This table contains density of states near the Fermi level, net spin moment per atom and degree of spin polarisation near the Fermi level of 15 crystals that contain oxygen. The values come from PBEsol calculations run in GPAW 26.7.0.

| crystal | DOS within 0.2 eV of the Fermi level (states/eV per atom) | net moment per atom (μB) | degree of spin polarisation (%) |
|---|---|---|---|
| Sr2CuWO6 (Fm-3m) | 0.193 | 0.100 | 90.8 |
| Sr2TiVO6 (P4/mmm) | 0.252 | 0.057 | 37.2 |
| KVTeO (Pmm2) | 0.313 | 0.594 | 60.6 |
| AlRuBi2O6 (R-3m) | 0.321 | 0.100 | 84.7 |
| ScFe2RuO6 (R3) | 0.393 | 0.100 | 69.4 |
| BaHfTi2O6 (R32) | 0.414 | 0.139 | 36.3 |
| Sr2TiCoO6 (P4/mmm) | 0.417 | 0.157 | 87.6 |
| Sr2MgOsO6 (Fm-3m) | 0.425 | 0.174 | 47.6 |
| AlRuBi2O6 (R-3) | 0.443 | 0.100 | 86.1 |
| SrCaRu2O6 (Fm-3m) | 0.499 | 0.330 | 8.8 |
| SrZrFe2O6 (Imm2) | 0.540 | 0.598 | 74.9 |
| CuSnO3 (R-3) | 0.556 | 0.200 | 99.7 |
| ZnCuO2 (P-4m2) | 0.643 | 0.192 | 32.1 |
| RuPbO3 (cubic perovskite) | 0.652 | 0.235 | 1.1 |
| Co2TeO (P3m1) | 0.692 | 0.656 | 28.7 |

A higher density of states near the Fermi level mostly goes with a larger net spin moment per atom in this table. The tendency does not hold for AlRuBi2O6 (R-3) compared with KVTeO. With density of states near the Fermi level values of 0.443 states/eV per atom and 0.313 states/eV per atom, their net spin moments per atom are 0.100 μB and 0.594 μB, so the net spin moment per atom of AlRuBi2O6 (R-3) is smaller.